**Table of effective hole mass, lattice parameter c and density for crystals of space group P6_3mc that contain sulfur**

Below are 8 crystals of space group P6_3mc that contain sulfur with their effective hole mass, lattice parameter c and density. Every value comes from an r2SCAN+D3(BJ) calculation in GPAW.

```json
[
  {"crystal": "ZrS2", "hole mass (mₑ)": 0.870, "c (Å)": 11.76, "density (g/cm³)": 3.8},
  {"crystal": "GaInS2", "hole mass (mₑ)": 0.397, "c (Å)": 15.96, "density (g/cm³)": 4.3},
  {"crystal": "SnS2", "hole mass (mₑ)": 1.346, "c (Å)": 11.90, "density (g/cm³)": 4.4},
  {"crystal": "Ga2SeS", "hole mass (mₑ)": 0.398, "c (Å)": 15.79, "density (g/cm³)": 4.5},
  {"crystal": "GaInSeS", "hole mass (mₑ)": 0.333, "c (Å)": 16.22, "density (g/cm³)": 4.8},
  {"crystal": "SnSeS", "hole mass (mₑ)": 0.757, "c (Å)": 12.10, "density (g/cm³)": 5.2},
  {"crystal": "MoSeS", "hole mass (mₑ)": 0.800, "c (Å)": 12.61, "density (g/cm³)": 6.0},
  {"crystal": "WSeS", "hole mass (mₑ)": 0.709, "c (Å)": 12.69, "density (g/cm³)": 8.5}
]
```

In general, the lattice parameter c is smaller where the effective hole mass is larger, though not in every case. The tendency does not hold for SnS2 and ZrS2. The effective hole mass of SnS2 is larger (1.346 mₑ against 0.870 mₑ), but its lattice parameter c is larger (11.90 Å against 11.76 Å). The largest effective hole mass belongs to SnS2 (1.346 mₑ), the smallest effective hole mass to GaInSeS (0.333 mₑ). For the effective hole mass, the mean is 0.376 mₑ over the 3 crystals that contain gallium and 0.896 mₑ over all others.